### Films that contain nitrogen compared by band gap, ionisation energy and surface energy

For 19 films that contain nitrogen, the band gap, ionisation energy and surface energy given here were calculated with PBEsol, using VASP 6.6.1.

```
crystal           crystal structure    film  band gap (eV)  ionisation energy (eV)  surface energy (J/m²)
LiSiNO(100)                  Pca2_1   7.8 Å          3.531                     6.1                  1.674
GaN(10-10)                 wurtzite   5.5 Å          1.911                     5.8                  1.621
AlGaPN(010)                      Cm   3.5 Å          2.649                     5.8                  0.643
GaAlN2(100)                   P-4m2  14.1 Å          2.066                     5.7                  2.182
Al2GaN3(11-20)                 P3m1   7.8 Å          2.017                     5.6                  2.270
Al3InN4(010)                     Cm   8.0 Å          1.633                     5.5                  1.942
AlGa2N3(11-20)                 P3m1   4.7 Å          1.365                     5.5                  2.182
AlGaInN3(010)                    Cm   8.1 Å          1.087                     5.4                  1.835
CaCd2C3N6(010)                 C2/m  10.7 Å          2.586                     5.4                  0.460
GaInN2(100)                  Pmn2_1   5.0 Å          0.609                     5.4                  1.561
Sc3Ga2N5(001)                  C2/m  14.8 Å          1.028                     5.3                  1.912
GaInAsN(11-20)                  R3m   3.6 Å          1.298                     5.2                  0.078
HfNF(110)              half-Heusler   5.4 Å          2.727                     5.0                  1.366
In5As3N2(11-20)                 R3m   7.9 Å          0.435                     4.9                  0.334
Sc2AlInN4(11-20)               R-3m   7.9 Å          0.743                     4.0                  2.363
Sc3Al2N5(110)                I4/mmm   6.5 Å          0.939                     3.7                  1.167
Sc3AlN4(100)                 I4/mmm   8.8 Å          0.396                     3.6                  1.222
Y4InN5(010)                    Immm   4.8 Å          1.110                     3.4                  0.989
CaScTlN2(11-20)                 R3m   3.4 Å          0.996                     3.1                  1.167
```

The highest ionisation energy in the table belongs to LiSiNO(100) (6.1 eV), the lowest to CaScTlN2(11-20) (3.1 eV). A tendency can be seen for the ionisation energy to be higher in those crystals whose band gap is larger. The tendency does not hold for HfNF(110) and AlGa2N3(11-20). With a band gap of 2.727 eV, HfNF(110) exceeds AlGa2N3(11-20) (1.365 eV) in this respect, but its ionisation energy of 5.0 eV is lower than that of AlGa2N3(11-20), which is 5.5 eV.